The following table gives density and band gap for 16 crystals of space group P6_3/mmc that contain oxygen. The values were obtained with r2SCAN, as implemented in VASP.

| crystal | density (g/cm³) | band gap (eV) |
|---|---|---|
| YInCd2O5 | 6.1 | 1.4 |
| GaCuO2 | 6.3 | 1.3 |
| Cs3CuO | 4.0 | 1.7 |
| RuPbO3 | 9.4 | 0.0 |
| MnPbO3 | 8.1 | 1.0 |
| YAgO2 | 5.8 | 2.9 |
| LuYO3 | 7.0 | 3.6 |
| SrRuO3 | 6.3 | 0.0 |
| GaAgO2 | 7.2 | 1.1 |
| Zr2CO | 6.8 | 0.0 |
| Cs3AgO | 4.3 | 1.7 |
| Li2CO3 | 2.2 | 4.9 |
| BaRuO3 | 7.2 | 0.0 |
| AlAgO2 | 6.3 | 1.9 |
| InAgO2 | 7.1 | 0.7 |
| Ba3SrNb2O9 | 5.5 | 3.9 |

In general, the band gap is smaller where the density is higher. LuYO3 and YInCd2O5 run against this tendency. The density is 7.0 g/cm³ for LuYO3 and 6.1 g/cm³ for YInCd2O5, but the band gap of LuYO3, 3.6 eV, is larger than that of YInCd2O5, 1.4 eV.

SrRuO3 and GaAgO2 form another exception. Although GaAgO2 has the higher density of the two, at 7.2 g/cm³ compared with 6.3 g/cm³, its band gap of 1.1 eV is larger than the 0.0 eV of SrRuO3. Of the crystals in the table, 3 contain ruthenium. Their mean density is 7.6 g/cm³, while the others average 5.9 g/cm³. The density neither rises nor falls consistently down the group in the series AlAgO2 6.3 g/cm³, GaAgO2 7.2 g/cm³, InAgO2 7.1 g/cm³.